For this sheet I ran PET-OMat-S+D3(BJ) calculations in UPET 0.3.1 on 10 crystals that contain gallium. The table gives the resulting volume per atom and density. The column of mean atomic mass needs no calculation, since the formula determines it.

```
crystal             volume per atom (Å³)  density (g/cm³)  mean atomic mass (u)
GaInSbP (P3m1)                    27.131              5.2                  84.3
Ga3Sb2P (Imm2)                    25.628              5.2                  80.6
Ga6TeSe3S2 (P321)                 24.498              4.8                  70.6
Ga2SeS (P-3m1)                    23.011              4.5                  62.6
AlGa4As3P2 (R3m)                  21.785              4.5                  59.3
Ga2AgAuS4 (P222_1)                21.120              5.6                  71.6
Al2GaInN4 (P-42m)                 11.885              5.1                  36.8
Lu2AlGaO6 (Cm)                    11.698              7.7                  54.3
AlGaO3 (R3m)                      10.468              4.6                  28.9
GaHO2 (Pmn2_1)                     8.081              5.3                  25.7
```

In this table GaInSbP has the largest volume per atom, 27.131 Å³, and GaHO2 the smallest, 8.081 Å³. In most cases, the crystal with the higher mean atomic mass also has the larger volume per atom. The tendency does not hold for Ga2AgAuS4 and Ga2SeS: although the mean atomic mass of Ga2AgAuS4 (71.6 u) is higher than that of Ga2SeS (62.6 u), the volume per atom of Ga2AgAuS4 (21.120 Å³) is smaller than that of Ga2SeS (23.011 Å³). The mean volume per atom is 10.082 Å³ among the 3 crystals that contain oxygen and 22.151 Å³ among the others.